Elastic constant C11, transverse speed of sound and Young's modulus for a set of crystals that contain aluminium

This table covers 11 crystals that contain aluminium. For each, it gives the elastic constant C11, transverse speed of sound and Young's modulus, calculated with MACE-MPA-0 in MACE 0.3.16.

```
crystal       structure  C11 (GPa)  transverse speed of sound (km/s)  Young's modulus (GPa)
AlGaW6             Pm-3      542.4                              2.93                 355.23
AlGaO3              R32      410.3                              4.76                 298.38
La2AlFeO6         Fm-3m      276.9                              3.87                 243.41
LuSc2AlO6            R3      316.4                              3.90                 221.19
Sc2Al3In3O12         R3      316.6                              3.93                 212.94
Ti3Al2Cu2          I4mm      181.7                              3.42                 157.05
TiAlNi2         Heusler      189.3                              2.95                 147.20
Al5B2As5P2          R3m      129.7                              3.14                  91.94
Al3SbP2            P3m1      129.2                              3.30                  89.67
GaAlSb2            P3m1       87.1                              2.33                  66.03
AlIn3Sb3N          P3m1       54.3                              1.00                  15.38
```

A trend links the two properties. When the Young's modulus is higher, the elastic constant C11 is usually higher as well. Compare La2AlFeO6 with Sc2Al3In3O12. The Young's modulus of La2AlFeO6 is higher, at 243.41 GPa against 212.94 GPa. But its elastic constant C11 is lower, at 276.9 GPa against 316.6 GPa. For Young's modulus, AlGaW6 stands at the top with 355.23 GPa. AlIn3Sb3N stands at the bottom with 15.38 GPa. The mean Young's modulus is 57.03 GPa among the 3 crystals that contain antimony and 215.92 GPa among the remaining ones.

Calculations of this kind cannot confirm that each crystal can be made. Some of them exist only on paper.